### Crystals that contain aluminium, calculated elastic constant C11, Young's modulus and minimum optical phonon frequency

The table lists elastic constant C11, Young's modulus and minimum optical phonon frequency for 9 crystals that contain aluminium, calculated with PET-OMAD-S in UPET.

```
crystal      structure  C11 (GPa)  Young's modulus (GPa)  min. optical phonon at Γ (cm⁻¹)
InAlN2            R-3m     410.66                 324.26                           189.94
Ta6AlGeC4        P-6m2     331.89                 285.05                            49.91
HfAlNi2        Heusler     213.30                 129.49                           116.85
Al3Rh            P-6m2     142.03                 107.60                           115.48
Al3Ga5As5N3       P3m1     125.00                  96.31                            33.01
Al7SbAs6           R3m     113.73                  87.12                            35.31
AlIn2As2P         P3m1     106.48                  76.09                            43.29
AlGa3Bi4         P-43m      54.30                  45.47                            26.01
AlGaHgTe4          I-4      40.04                  41.55                            38.22
```

The highest minimum optical phonon frequency belongs to InAlN2 (189.94 cm⁻¹), the lowest to AlGa3Bi4 (26.01 cm⁻¹). The minimum optical phonon frequency is mostly higher where the elastic constant C11 is higher. Compare Al3Ga5As5N3 with AlIn2As2P. With 125.00 GPa, Al3Ga5As5N3 has the higher elastic constant C11 (against 106.48 GPa), yet its minimum optical phonon frequency of 33.01 cm⁻¹ is lower than the 43.29 cm⁻¹ of AlIn2As2P. The 3 crystals that contain gallium have a mean minimum optical phonon frequency of 32.41 cm⁻¹. The others average 91.80 cm⁻¹.